### Crystals that contain copper: density and mean nearest-neighbour distance

The table below lists the density and mean nearest-neighbour distance of 8 crystals that contain copper, calculated with WC in SIESTA.

| crystal | structure | density (g/cm³) | mean nearest-neighbour distance (Å) |
|---|---|---|---|
| CuO | P4_2/mmc | 6.2 | 1.93 |
| CuAuSn8 | C222 | 8.2 | 2.79 |
| Cu3S2 | P4mm | 5.8 | 2.30 |
| GaCuS2 | Amm2 | 4.4 | 2.27 |
| Cu4Pt | R-3m | 12.1 | 2.52 |
| Cu7AgO4 | R-3m | 6.6 | 1.85 |
| NiCuO2 | Pmmm | 6.3 | 1.87 |
| AlCu | CsCl type | 5.8 | 2.56 |

The largest mean nearest-neighbour distance in the set belongs to CuAuSn8 (2.79 Å), and the smallest belongs to Cu7AgO4 (1.85 Å). Within this table there is no discernible connection between the mean nearest-neighbour distance and the density.